## Table of Fermi velocity, volume per atom and density of states near the Fermi level: crystals of space group P4/nmm

Using VASP at the LAK level, I obtained the Fermi velocity, volume per atom and density of states near the Fermi level of 11 crystals of space group P4/nmm, as listed below.

| crystal | mean Fermi velocity (×10⁵ m/s) | volume per atom (Å³) | DOS within 0.2 eV of the Fermi level (states/eV per atom) |
|---|---|---|---|
| TaAu | 3.2 | 18.312 | 1.021 |
| ZrCd | 4.6 | 23.486 | 0.572 |
| TaPd | 5.0 | 17.238 | 0.463 |
| TaMo | 6.5 | 17.478 | 0.620 |
| TaRe | 3.6 | 16.803 | 0.585 |
| HfCd | 5.5 | 22.730 | 0.405 |
| TiCd | 3.7 | 20.067 | 0.558 |
| ZrAu | 4.8 | 20.979 | 0.504 |
| TaW | 6.1 | 17.577 | 0.677 |
| CuW | 4.2 | 14.444 | 0.485 |
| TiAu | 4.3 | 17.615 | 0.480 |

Among these crystals, the volume per atom of ZrCd is largest, at 23.486 Å³, while that of CuW is smallest, at 14.444 Å³. Sorting the crystals by Fermi velocity does not bring their volume per atom into any recognisable order. Averaged over the 3 crystals that contain cadmium, the volume per atom is 22.094 Å³. The remaining crystals average 17.556 Å³.